Computed mean nearest-neighbour distance and effective electron mass for crystals that contain tin

Listed here are the mean nearest-neighbour distance and effective electron mass of 14 crystals that contain tin. Each value was computed with PBEsol in Quantum ESPRESSO 7.5.

| crystal | structure | mean nearest-neighbour distance (Å) | electron mass (mₑ) |
|---|---|---|---|
| ZrSnSe2S2 | C2 | 2.45 | 0.68 |
| MgSnN2 | R-3m | 2.23 | 0.17 |
| BaSn2PbO6 | P4/mmm | 2.21 | 0.22 |
| Mg2HfSnO6 | P4/mmm | 2.16 | 0.25 |
| HfSnPb2O6 | P4mm | 2.14 | 0.35 |
| Hf2SnPb3O9 | P4mm | 2.14 | 0.33 |
| ZrSnO3 | P4mm | 2.09 | 0.33 |
| HfSnO4 | Cmmm | 2.07 | 0.33 |
| HfZnGeSnO6 | R3 | 2.06 | 0.60 |
| TiSnPb2O6 | Pmm2 | 2.05 | 0.59 |
| Ca2TiSnO6 | P4mm | 2.02 | 0.69 |
| SrAl2SnO6 | R32 | 1.96 | 0.26 |
| Mg3ZnSiSnO8 | R3m | 1.87 | 0.30 |
| Mg4Si2GeSnN8 | P1 | 1.87 | 0.30 |

No clear link between effective electron mass and mean nearest-neighbour distance appears in these data. The effective electron mass ranges from 0.17 mₑ for MgSnN2 to 0.69 mₑ for Ca2TiSnO6.

Whether every crystal here can be made is not shown by such calculations. Some exist only on paper.